The following table covers 9 films that contain manganese. The electron affinity and net spin moment per atom given there were calculated in VASP 6.6.1 with PBEsol.

\begin{tabular}{lrrrr}
\hline
crystal & crystal structure & film & electron affinity (eV) & net moment per atom (μB) \\
\hline
MnZnTe2(11-20) & R3m & 8.7 Å & 4.526 & 1.25 \\
MnHgSeS(11-20) & P3m1 & 8.3 Å & 4.643 & 1.25 \\
Ca3MnO4(010) & C2/m & 8.3 Å & 1.747 & 0.62 \\
MnHgTeSe(11-20) & P3m1 & 4.4 Å & 4.347 & 1.25 \\
CsKMnH6(110) & F-43m & 12.0 Å & 3.133 & 0.33 \\
Li2MnO2F(010) & Cc & 8.7 Å & 3.896 & 0.67 \\
Ca2Ti2MnO8(110) & C2/m & 5.2 Å & 3.744 & 0.23 \\
MnSbS2Br(010) & C2/m & 7.6 Å & 4.466 & 1.00 \\
MnWO4(001) & P2/c & 7.5 Å & 4.545 & 0.83 \\
\hline
\end{tabular}

The net spin moment per atom and the electron affinity tend to rise together: crystals with a larger net spin moment per atom mostly show a larger electron affinity. An exception can be seen in MnHgTeSe(11-20), whose net spin moment per atom (1.25 μB) is larger than that of MnWO4(001) (0.83 μB), while its electron affinity (4.347 eV) is smaller than that of MnWO4(001) (4.545 eV). Another exception is Ca3MnO4(010), whose net spin moment per atom of 0.62 μB is larger than that of Ca2Ti2MnO8(110) (0.23 μB), while its electron affinity (1.747 eV) is nonetheless smaller than the value for Ca2Ti2MnO8(110) (3.744 eV).